Each of the 8 arsenic-doped crystals in the table was calculated with MACE-MPA-0 in MACE 0.3.16, and the columns give the distance to the site's neighbours and substitution energy that came out.

```
crystal     crystal structure                                                               defect  mean distance to neighbours (Å)  substitution energy (eV)
Pd                        fcc                                           As-doped, cell of 27 atoms                             2.78                      -1.2
Ba5Sn3                 I4/mcm                                           As-doped, cell of 32 atoms                             3.60                      -0.8
Mg2Ge            antifluorite                                           As-doped, cell of 24 atoms                             2.83                      -0.7
Si3Sn                   P-4m2                                           As-doped, cell of 32 atoms                             2.48                      -0.2
ZnAg2GeTe4                I-4                                           As-doped, cell of 32 atoms                             2.54                       0.7
HgSe                      R3m  As-doped, −1.2% biaxial strain in the (111) plane, cell of 32 atoms                             2.58                       0.8
Ag2O                 P4_2/nnm  As-doped, −1.6% biaxial strain in the (001) plane, cell of 24 atoms                             2.40                       1.2
Ti2CS                P6_3/mmc                                           As-doped, cell of 32 atoms                             2.42                       1.7
```

In the distance to the site's neighbours column the two ends are As-doped Ba5Sn3 and As-doped Ag2O: As-doped Ba5Sn3 has the largest distance to the site's neighbours with 3.60 Å, and As-doped Ag2O the smallest distance to the site's neighbours with 2.40 Å. There is a tendency in the table: a larger distance to the site's neighbours mostly comes with a lower substitution energy. Compare As-doped HgSe with As-doped Si3Sn. Although As-doped HgSe has a larger distance to the site's neighbours (2.58 Å versus 2.48 Å), its substitution energy is higher (0.8 eV versus -0.2 eV). We treat the defects as neutral, and the defect energies assume that atoms are exchanged with the pure elements.